This table collects calculated band gaps for 9 crystals that contain oxygen. The method throughout is PW91, and the program is GPAW. Before these calculations, the structures had been relaxed with another method, PBEsol. The mean atomic mass is not a result of the calculations. It follows directly from the chemical formula.

```json
[
  {"crystal": "MnO2", "structure": "P4_2/mnm", "band gap (eV)": 0.000, "mean atomic mass (u)": 28.98},
  {"crystal": "WSO", "structure": "Cmmm", "band gap (eV)": 0.000, "mean atomic mass (u)": 77.30},
  {"crystal": "GaAuSO", "structure": "P3m1", "band gap (eV)": 0.000, "mean atomic mass (u)": 78.69},
  {"crystal": "NaGaSO", "structure": "P3m1", "band gap (eV)": 0.000, "mean atomic mass (u)": 35.19},
  {"crystal": "SnO2", "structure": "rutile", "band gap (eV)": 1.021, "mean atomic mass (u)": 50.24},
  {"crystal": "SrTi2SnO6", "structure": "P4mm", "band gap (eV)": 1.309, "mean atomic mass (u)": 39.81},
  {"crystal": "ZrTiO4", "structure": "Cmmm", "band gap (eV)": 2.165, "mean atomic mass (u)": 33.85},
  {"crystal": "AlBiO3", "structure": "R3c", "band gap (eV)": 2.881, "mean atomic mass (u)": 56.79},
  {"crystal": "TaAlO4", "structure": "Pbcn", "band gap (eV)": 3.405, "mean atomic mass (u)": 45.32}
]
```

No clear connection between the mean atomic mass and the band gap can be seen in these data. Averaged over the 3 crystals that contain sulfur, the band gap is 0.000 eV, compared with 1.797 eV for the rest. Band gaps calculated with PW91 are usually smaller than measured ones.